The following table summarises defect formation energy and gap between filled and empty levels for 10 point defects in crystals that contain magnesium. The values were computed in SIESTA 5.4.2 at the PBEsol level.

```
crystal,crystal structure,defect,defect formation energy (eV),gap between filled and empty levels (eV)
MgZnTe2,P3m1,"Mg vacancy, cell of 35 atoms",3.24,0.000
Na2MgZnAs2,P-4m2,"H interstitial, −2% biaxial strain in the (001) plane, cell of 25 atoms",1.23,0.000
MgZnO2,R3m,"Mg vacancy, cell of 27 atoms",8.84,0.000
MgZn4O5,Cm,"Zn vacancy (site 3 of 4), cell of 29 atoms",6.18,0.000
MgCd3Te2Se2,Pm,"Mg vacancy, cell of 31 atoms",3.56,0.000
Mg2SiSnN4,I-4,"Si vacancy, cell of 39 atoms",12.16,0.048
Mg2GeSnN4,Pc,"Sn vacancy, cell of 31 atoms",8.07,0.153
Mg2SiO4,Pbam,"Mg interstitial, cell of 29 atoms",7.68,1.284
MgZn3O4,Amm2,"O vacancy (next to 1 Mg and 3 Zn), cell of 31 atoms",4.53,1.565
MgCdI4,–,"Mg-on-Cd antisite, sheet, cell of 36 atoms",-1.58,2.510
```

Within this set, the gap between filled and empty levels cannot be inferred from the defect formation energy, as no clear relation between them is seen.